Crystals that contain manganese: minimum optical phonon frequency, transverse speed of sound and elastic constant C12

MACE-MPA-0 calculations in MACE 0.3.16 supply the minimum optical phonon frequency, transverse speed of sound and elastic constant C12 for the 14 crystals that contain manganese of this table.

```
crystal     structure  min. optical phonon at Γ (cm⁻¹)  transverse speed of sound (km/s)  C12 (GPa)
Mn2Hg2SeS3        R3m                             21.1                              1.44       36.9
SrMnIn2        I4/mmm                             14.0                              1.72       17.6
MnPtSn       P4_2/mmc                             82.0                              1.80       79.7
HfMnCu2S4       I-42m                             55.3                              1.91       61.8
Li2Ta3MnO8        R3m                             73.8                              2.00      100.7
TiMnCu2S4       I-42m                             60.6                              2.16       63.3
VMn2Tl        Heusler                            139.2                              2.26       89.5
MnGe3TeSe3     P4/mmm                            -82.7                              2.40       19.0
HfVMn2        Heusler                            208.7                              2.52      118.2
Mn6PdIr         P-6m2                             87.5                              2.76       22.0
ScVMnCo          P4mm                             94.3                              2.79       69.2
TiMn3O6            R3                            132.8                              3.39      137.6
TiMnN           I-4m2                            140.5                              3.78       82.8
Mn2Si5         P4/mmm                             48.8                              4.19       91.6
```

In most cases, a crystal with a higher elastic constant C12 also has a higher minimum optical phonon frequency. Mn2Si5 has a higher elastic constant C12 than Mn6PdIr (91.6 GPa against 22.0 GPa). Its minimum optical phonon frequency, at 48.8 cm⁻¹, is nevertheless lower than the 87.5 cm⁻¹ of Mn6PdIr. Averaged over the 3 crystals that contain vanadium, the minimum optical phonon frequency is 147.4 cm⁻¹, against 57.6 cm⁻¹ for the rest. The highest minimum optical phonon frequency is found for HfVMn2 and the lowest for MnGe3TeSe3, with 208.7 cm⁻¹ and -82.7 cm⁻¹. Imaginary phonon frequencies are listed here as negative numbers. Where one occurs, the structure is not stable in the form considered.